This table reports calculated minimum direct gap and volume per atom for 10 crystals that contain aluminium. The calculations used PBEsol in VASP 6.6.1. The mean atomic mass requires no calculation, since it is fixed by the chemical formula.

| crystal | structure | minimum direct gap (eV) | mean atomic mass (u) | volume per atom (Å³) |
|---|---|---|---|---|
| AlGa4Sb5 | I-4 | 0.29 | 91.47 | 28.7 |
| Al2Te3 | R3 | 0.72 | 87.35 | 31.0 |
| Al2AgAuO4 | P-6m2 | 1.80 | 52.85 | 11.0 |
| Zr2AlAuO6 | Pmm2 | 1.42 | 50.24 | 13.9 |
| Al2Ga2AsP3 | Fmm2 | 1.47 | 45.16 | 20.9 |
| ZrAl2PbO6 | I-42m | 2.86 | 44.84 | 10.3 |
| AlGaS3 | R32 | 1.65 | 38.58 | 17.5 |
| Y3Sc3AlN7 | Cm | 0.83 | 37.62 | 12.2 |
| MgAlGa3CdO8 | R3m | 2.53 | 35.78 | 10.8 |
| TaAl3O7 | C222_1 | 2.95 | 33.99 | 10.0 |

Across the table, volume per atom and minimum direct gap tend to run in opposite directions: crystals with a larger volume per atom mostly have a smaller minimum direct gap. Al2Ga2AsP3 and Y3Sc3AlN7 depart from this tendency. Al2Ga2AsP3 has the larger volume per atom (20.9 Å³ against 12.2 Å³), yet its minimum direct gap (1.47 eV) is larger than that of Y3Sc3AlN7 (0.83 eV). With 31.0 Å³, Al2Te3 shows the largest volume per atom of the crystals listed, whereas TaAl3O7 shows the smallest volume per atom, 10.0 Å³.